Data for bromine-doped crystals: calculated change in volume per atom, maximum gap near the Fermi level and distance to the site's neighbours

This table collects calculated change in volume per atom, maximum gap near the Fermi level and distance to the site's neighbours for 8 bromine-doped crystals. The method throughout is PBE, and the program is Quantum ESPRESSO.

```
crystal  crystal structure                      defect  change in volume (%)  max. gap near the Fermi level (eV)  mean distance to neighbours (Å)
Rb2TeS                  P3  Br-doped, cell of 36 atoms                 −1.12                               0.954                            3.396
LaCl3               P6_3/m  Br-doped, cell of 24 atoms                  0.98                               3.732                            3.393
Cd4Se3S              P-43m  Br-doped, cell of 32 atoms                  2.81                               0.550                            2.961
Cd2SeS               P-4m2  Br-doped, cell of 32 atoms                  2.05                               0.642                            2.935
MgCd3S4              P-43m  Br-doped, cell of 32 atoms                  2.72                               1.461                            2.878
Zn3Se2S               P3m1  Br-doped, cell of 24 atoms                  3.29                               1.191                            2.702
ZnS               wurtzite  Br-doped, cell of 36 atoms                  2.95                               1.949                            2.681
Al2CS                  R3m  Br-doped, cell of 28 atoms                  1.54                               0.835                            2.623
```

The maximum gap near the Fermi level ranges from 0.550 eV for Br-doped Cd4Se3S to 3.732 eV for Br-doped LaCl3. Knowing the maximum gap near the Fermi level of a crystal here tells one little about its distance to the site's neighbours. A mean maximum gap near the Fermi level of 0.794 eV is found for the 3 crystals that contain selenium, against 1.786 eV for all other crystals in the table.